**Crystals of space group Ibam: calculated effective electron mass, lattice parameter b and band gap**

What follows is a table of 6 crystals of space group Ibam with their effective electron mass, lattice parameter b and band gap, each value calculated with PBEsol in VASP. Band gaps calculated with PBEsol are usually smaller than the measured ones.

| crystal | electron mass (mₑ) | b (Å) | band gap (eV) |
|---|---|---|---|
| K2NaGaAs2 | 0.12 | 14.7778 | 0.899 |
| Cs2SnAs2 | 0.19 | 14.6464 | 0.852 |
| Y2Br3N | 1.02 | 13.3473 | 2.731 |
| Na2MgSe2 | 0.21 | 11.3338 | 2.082 |
| Na2CaSe2 | 0.27 | 10.6407 | 2.064 |
| LiAg3O2 | 1.69 | 9.8007 | 0.820 |

No crystal in the table has an effective electron mass above that of LiAg3O2, which is 1.69 mₑ, or below that of K2NaGaAs2, which is 0.12 mₑ. The effective electron mass and the lattice parameter b broadly run against each other here, so that a larger effective electron mass usually comes with a smaller lattice parameter b. Y2Br3N and Na2MgSe2 go against the trend. With an effective electron mass of 1.02 mₑ, Y2Br3N lies above Na2MgSe2 at 0.21 mₑ, while its lattice parameter b is larger, at 13.3473 Å against 11.3338 Å. The mean effective electron mass is 0.20 mₑ for the 3 crystals that contain sodium and 0.97 mₑ for all the others.